**Calculated mean nearest-neighbour distance, degree of spin polarisation near the Fermi level and formation energy of crystals that contain strontium**

This table gathers calculated values of the mean nearest-neighbour distance, degree of spin polarisation near the Fermi level and formation energy for 6 crystals that contain strontium. All of them come from PBE calculations run in the unnamed code.

```
crystal           structure  mean nearest-neighbour distance (Å)  degree of spin polarisation (%)  formation energy (eV/atom)
SrRuO3     cubic perovskite                                 2.15                             9.03                       −1.75
Sr2ZrRuO6            P4/mmm                                 2.17                            80.78                       −2.48
Sr2ZrVO6             P4/mmm                                 2.14                            99.99                       −2.95
Sr2ZrRuO6              I4/m                                 2.14                           100.00                       −2.54
Sr2TiRuO6              I4/m                                 2.11                            99.62                       −2.48
SrCaRuO4               I4mm                                 2.08                            14.96                       −2.08
```

- As a broad tendency, the crystals with a higher degree of spin polarisation near the Fermi level are the ones with a lower formation energy, though not in every case.
- The tendency does not hold for Sr2ZrRuO6 (I4/m) and Sr2ZrVO6. Here the crystal with the higher degree of spin polarisation near the Fermi level is Sr2ZrRuO6 (I4/m) (100.00 % against 99.99 %), but the formation energy of Sr2ZrRuO6 (I4/m) (−2.54 eV/atom) is higher than that of Sr2ZrVO6 (−2.95 eV/atom).
- Among all entries, Sr2ZrRuO6 (I4/m) shows the highest degree of spin polarisation near the Fermi level and SrRuO3 the lowest degree of spin polarisation near the Fermi level, with values of 100.00 % and 9.03 % respectively.
- For the 3 entries that contain zirconium, the degree of spin polarisation near the Fermi level averages 93.59 %, compared with 41.20 % for all other entries.